# Calculated work function, surface energy and mean nearest-neighbour distance for films with (001) faces

This memo covers 7 films with (001) faces. For each one the table gives the work function, surface energy and mean nearest-neighbour distance, calculated with rev-vdW-DF2 in CP2K.

```
crystal          crystal structure    film  work function (eV)  surface energy (J/m²)  mean nearest-neighbour distance (Å)
CuAgAu2Sn2(001)               Immm   6.8 Å                 4.5                    0.7                                 2.82
RuGe(001)                    P2_13   4.9 Å                 4.9                    1.5                                 2.42
ScN(001)                 rock salt  13.6 Å                 3.8                    1.5                                 2.21
IrGe(001)                     Pnma   6.3 Å                 5.0                    1.6                                 2.49
ZrN(001)                 rock salt   9.1 Å                 2.4                    1.8                                 2.22
HfTa2C3(001)                I4/mmm   6.7 Å                 3.8                    2.1                                 2.18
HfTiN2(001)                   Pmmn  12.5 Å                 3.7                    3.2                                 2.13
```

I see a tendency for the surface energy to run against the mean nearest-neighbour distance: where the mean nearest-neighbour distance is larger, the surface energy is mostly lower. Not every crystal fits. Compared with ScN(001), IrGe(001) has a larger mean nearest-neighbour distance (2.49 Å versus 2.21 Å) but a higher surface energy (1.6 J/m² versus 1.5 J/m²). I find the largest mean nearest-neighbour distance for CuAgAu2Sn2(001), 2.82 Å, and the smallest mean nearest-neighbour distance for HfTiN2(001), 2.13 Å.